Table of Fermi velocity, mean nearest-neighbour distance and density of states near the Fermi level for crystals that contain silver

The table lists the Fermi velocity, mean nearest-neighbour distance and density of states near the Fermi level of 14 crystals that contain silver. All values were calculated with r2SCAN+SOC in the unnamed plane-wave code.

```json
[
  {"crystal": "AgRu2W", "structure": "Heusler", "mean Fermi velocity (×10⁵ m/s)": 3.22, "mean nearest-neighbour distance (Å)": 2.6839, "DOS within 0.2 eV of the Fermi level (states/eV per atom)": 0.915},
  {"crystal": "TiAgRuW", "structure": "P4mm", "mean Fermi velocity (×10⁵ m/s)": 3.49, "mean nearest-neighbour distance (Å)": 2.6716, "DOS within 0.2 eV of the Fermi level (states/eV per atom)": 0.519},
  {"crystal": "TiZnAg2", "structure": "Heusler", "mean Fermi velocity (×10⁵ m/s)": 4.36, "mean nearest-neighbour distance (Å)": 2.7529, "DOS within 0.2 eV of the Fermi level (states/eV per atom)": 0.469},
  {"crystal": "AgPd", "structure": "Pmmn", "mean Fermi velocity (×10⁵ m/s)": 4.68, "mean nearest-neighbour distance (Å)": 2.7836, "DOS within 0.2 eV of the Fermi level (states/eV per atom)": 0.492},
  {"crystal": "HfAg", "structure": "P4/nmm", "mean Fermi velocity (×10⁵ m/s)": 4.73, "mean nearest-neighbour distance (Å)": 2.8778, "DOS within 0.2 eV of the Fermi level (states/eV per atom)": 0.523},
  {"crystal": "Hf2Ag", "structure": "I4/mmm", "mean Fermi velocity (×10⁵ m/s)": 4.79, "mean nearest-neighbour distance (Å)": 2.9977, "DOS within 0.2 eV of the Fermi level (states/eV per atom)": 0.361},
  {"crystal": "ZrAg", "structure": "P4/nmm", "mean Fermi velocity (×10⁵ m/s)": 5.05, "mean nearest-neighbour distance (Å)": 2.9068, "DOS within 0.2 eV of the Fermi level (states/eV per atom)": 0.539},
  {"crystal": "AgInTe2", "structure": "R-3m", "mean Fermi velocity (×10⁵ m/s)": 5.14, "mean nearest-neighbour distance (Å)": 3.0012, "DOS within 0.2 eV of the Fermi level (states/eV per atom)": 0.450},
  {"crystal": "AgPtBi2", "structure": "P-3m1", "mean Fermi velocity (×10⁵ m/s)": 6.11, "mean nearest-neighbour distance (Å)": 2.8544, "DOS within 0.2 eV of the Fermi level (states/eV per atom)": 0.399},
  {"crystal": "AgPt", "structure": "Pmmn", "mean Fermi velocity (×10⁵ m/s)": 7.55, "mean nearest-neighbour distance (Å)": 2.7580, "DOS within 0.2 eV of the Fermi level (states/eV per atom)": 0.393},
  {"crystal": "CuAg", "structure": "Pmmn", "mean Fermi velocity (×10⁵ m/s)": 10.33, "mean nearest-neighbour distance (Å)": 2.6568, "DOS within 0.2 eV of the Fermi level (states/eV per atom)": 0.283},
  {"crystal": "Ag3Pd", "structure": "I4/mmm", "mean Fermi velocity (×10⁵ m/s)": 10.90, "mean nearest-neighbour distance (Å)": 2.8516, "DOS within 0.2 eV of the Fermi level (states/eV per atom)": 0.266},
  {"crystal": "AgAu", "structure": "Pmmn", "mean Fermi velocity (×10⁵ m/s)": 11.68, "mean nearest-neighbour distance (Å)": 2.8656, "DOS within 0.2 eV of the Fermi level (states/eV per atom)": 0.246},
  {"crystal": "InAg", "structure": "C2/m", "mean Fermi velocity (×10⁵ m/s)": 12.42, "mean nearest-neighbour distance (Å)": 2.8488, "DOS within 0.2 eV of the Fermi level (states/eV per atom)": 0.295}
]
```

Of all entries, AgRu2W has the highest density of states near the Fermi level: 0.915 states/eV per atom. At the other end is AgAu, with 0.246 states/eV per atom. There is a negative tendency. Where the density of states near the Fermi level is higher, the Fermi velocity is mostly lower. An exception: ZrAg has a higher density of states near the Fermi level than TiZnAg2 (0.539 states/eV per atom against 0.469 states/eV per atom). Its Fermi velocity is higher all the same (5.05 ×10⁵ m/s against 4.36 ×10⁵ m/s).